Volume per atom and formation energy for crystals that contain neodymium

This table holds 14 crystals that contain neodymium. Its columns give the volume per atom and formation energy. All values came from PBE+U calculations in VASP.

```
crystal,structure,volume per atom (Å³),formation energy (eV/atom)
Nd2EuSe4,I-42d,26.3,-2.21
Nd8GdIr6,R-3,25.8,-0.63
Li2NdEuSi3,Cmcm,20.7,-0.51
NdGd3Cu2Si6,P6/mmm,19.6,-0.71
Nd3GdFe3Si8,Pmm2,18.1,-0.57
Ba2NdFe3O7,Fmmm,14.7,-2.48
NdVPb2O6,C2/c,14.6,-2.33
Nd2EuTa2O9,Cmc2_1,14.4,-3.59
SrNdCo4O7,C2,13.9,-2.04
Ba2NdFe3O8,P4/mmm,13.7,-2.55
Sr2NdV3O8,C2/m,13.5,-2.92
Sr2NdMn2O7,I4/mmm,12.8,-2.81
CaNd3Mn4O12,Pm,11.9,-2.87
CaNdMn2O6,Pmn2_1,11.5,-2.76
```

We saw a tendency in the table. Where the formation energy was higher, the volume per atom was mostly larger too. The tendency failed for Nd3GdFe3Si8 and Nd2EuSe4. Nd3GdFe3Si8 had a higher formation energy (−0.57 eV/atom against −2.21 eV/atom). But its volume per atom of 18.1 Å³ was smaller than the 26.3 Å³ of Nd2EuSe4. Of all the crystals, Nd2EuSe4 reached the largest volume per atom: 26.3 Å³. CaNdMn2O6 had the smallest volume per atom: 11.5 Å³.